## Films with (010) faces that contain silicon: mean nearest-neighbour distance and surface energy

Each of the 13 films with (010) faces that contain silicon in the table was calculated with MACE-MPA-0 in MACE 0.3.16, and the columns give the mean nearest-neighbour distance and surface energy that came out.

```
crystal          crystal structure    film  mean nearest-neighbour distance (Å)  surface energy (J/m²)
CoNiSi2(010)                Pmc2_1  11.5 Å                                2.261                  2.957
TiNiSi(010)                   Pnma   7.3 Å                                2.373                  2.398
CaZrCo4Si4(010)               C2/m   3.8 Å                                2.324                  1.901
NiPtSi2(010)                Pmc2_1   5.8 Å                                2.302                  1.772
PdPtSi2(010)                Pmc2_1   6.1 Å                                2.371                  1.702
PtIrSiGe(010)               Pmn2_1  11.0 Å                                2.452                  1.423
Y2HfSiO7(010)                   Cm   4.6 Å                                1.867                  1.351
Sc2TiSiO7(010)                  Cm  13.1 Å                                1.791                  1.286
TiSi(010)                     Cmmm  10.3 Å                                2.610                  1.226
CeSi(010)                     Pnma   5.8 Å                                2.714                  1.002
TiPdSi2(010)                Pmn2_1  11.8 Å                                2.517                  0.859
SrCaSi(010)                   Pnma   7.3 Å                                2.970                  0.668
Ba2SrSi6(010)                 C2/m   6.0 Å                                2.689                  0.567
```

There is a tendency in the table: a larger mean nearest-neighbour distance mostly comes with a lower surface energy. The tendency does not hold for TiNiSi(010) and Sc2TiSiO7(010). The mean nearest-neighbour distance of TiNiSi(010) is larger, 2.373 Å compared with 1.791 Å, but its surface energy, 2.398 J/m², is higher than that of Sc2TiSiO7(010), 1.286 J/m².